Calculated Debye temperature and volume per atom of crystals that contain phosphorus

Below are 20 crystals that contain phosphorus with their Debye temperature and volume per atom, as calculated using UPET with PET-OMAD-S. Unlike the other columns, the mean atomic mass is taken from the formula rather than calculated.

```
crystal               elastic Debye temperature (K)  volume per atom (Å³)  mean atomic mass (u)
K2AgP (Cmcm)                                 220.63                 27.27                    54
NbP (NiAs type)                              526.15                 15.56                    62
Al2AsP (P2_1/m)                              395.06                 22.36                    40
AlIn2SbP2 (P3m1)                             256.22                 26.26                    73
AlGaAsP (I2_12_12_1)                         380.06                 21.50                    51
CdRuBiP (R3m)                                145.36                 21.09                   113
Ga4SbAs2P (P-42m)                            311.02                 23.38                    73
Ga3InBiSb2P (Cm)                             214.32                 28.30                   101
In2BSb2P (P3m1)                              240.06                 25.49                    86
Al3InAs3P (Pmm2)                             336.52                 23.44                    56
In2PBr (Pmn2_1)                              179.16                 26.40                    85
Ga3InSb3P (R3m)                              238.61                 27.61                    90
InPO4 (I4_1/amd)                             515.56                 11.08                    35
Al7InSb3As2P3 (Pm)                           326.90                 24.63                    57
AlGa2InP4 (P-4m2)                            372.61                 21.46                    51
La4As3P (Pm-3m)                              188.31                 28.50                   101
Nb2AsP (Imm2)                                442.52                 16.39                    73
TaNbSbPS2 (Pm)                               331.40                 18.65                    82
AlGa2AsP2 (I-4m2)                            390.21                 21.05                    51
In4AsPN2 (P-42m)                             301.91                 20.61                    74
```

The highest Debye temperature in the table belongs to NbP (526.15 K), the lowest to CdRuBiP (145.36 K). Crystals with a higher mean atomic mass mostly have a lower Debye temperature, though not in every case. One exception: TaNbSbPS2 has the higher mean atomic mass (82 u against 54 u for K2AgP), yet its Debye temperature (331.40 K) is higher than that of K2AgP (220.63 K).